PBEsol calculations in GPAW give the band gap, density and volume per atom shown below for 13 crystals of four elements.

| crystal | structure | band gap (eV) | density (g/cm³) | volume per atom (Å³) |
|---|---|---|---|---|
| TaNbV2N4 | Pmm2 | 0.000 | 9.3 | 9.607 |
| Hf3Nb2SiN6 | P-3m1 | 0.000 | 10.9 | 10.575 |
| KLaRu2O6 | Imm2 | 0.000 | 6.7 | 11.847 |
| Na6BiSbO8 | P2 | 1.402 | 4.9 | 12.701 |
| BaSc2SnO6 | R32 | 1.226 | 5.5 | 13.259 |
| Rb4TiPtH12 | P-3m1 | 0.832 | 3.6 | 15.443 |
| Mg4TeSeS2 | Cmmm | 0.989 | 3.8 | 20.263 |
| ZnAgPS4 | I-4 | 2.237 | 3.7 | 21.370 |
| Si4Ge6SnPb | Pmm2 | 0.000 | 5.1 | 23.833 |
| Rb2CuAsCl6 | P-3m1 | 1.436 | 3.4 | 25.378 |
| MnCd3As2I2 | P3m1 | 0.000 | 5.2 | 31.720 |
| Cs4Sn4Br5Cl7 | Pm | 2.728 | 4.2 | 32.908 |
| Rb2CdPbI6 | P4/mmm | 0.166 | 4.6 | 44.835 |

Broadly, a crystal with a higher density has a smaller band gap. This does not hold for Na6BiSbO8 and Rb4TiPtH12. Although Na6BiSbO8 has the higher density (4.9 g/cm³ against 3.6 g/cm³), its band gap of 1.402 eV is larger than the 0.832 eV of Rb4TiPtH12. Calculations of this kind do not show whether all of these crystals can be made, and some exist only on paper.